Here we collect the ionisation energy, band gap and electron affinity of 9 films that contain tin. The values come from calculations with PBEsol, run in GPAW. These calculations start from structures relaxed beforehand with PBE.

| crystal | crystal structure | film | ionisation energy (eV) | band gap (eV) | electron affinity (eV) |
|---|---|---|---|---|---|
| HfSnO4(010) | P2_1/m | 3.5 Å | 7.8 | 2.776 | 5.05 |
| Ba2SnO4(001) | I4/mmm | 13.4 Å | 3.7 | 2.307 | 1.43 |
| Rb2SnBr6(111) | Fm-3m | 6.4 Å | 6.3 | 1.667 | 4.68 |
| Si5Sn(11-20) | P3m1 | 6.0 Å, H-capped | 4.8 | 1.395 | 3.43 |
| GeSn(110) | zinc blende | 4.4 Å, H-capped | 4.9 | 1.392 | 3.54 |
| Li2SnN2(10-11) | P-3m1 | 7.6 Å | 3.9 | 1.199 | 2.73 |
| Si2GeSn(11-20) | P3m1 | 10.3 Å, H-capped | 4.6 | 1.006 | 3.55 |
| GeSnO4(010) | P2_1/c | 9.9 Å | 7.6 | 0.951 | 6.65 |
| SnPbSe2(100) | P4/nmm | 6.5 Å | 4.5 | 0.570 | 3.89 |

The band gap and the ionisation energy appear unrelated in this table. The band gap is largest for HfSnO4(010), at 2.776 eV. It is smallest for SnPbSe2(100), at 0.570 eV. The 3 crystals that contain oxygen have a mean band gap of 2.011 eV. The others have a mean of 1.205 eV.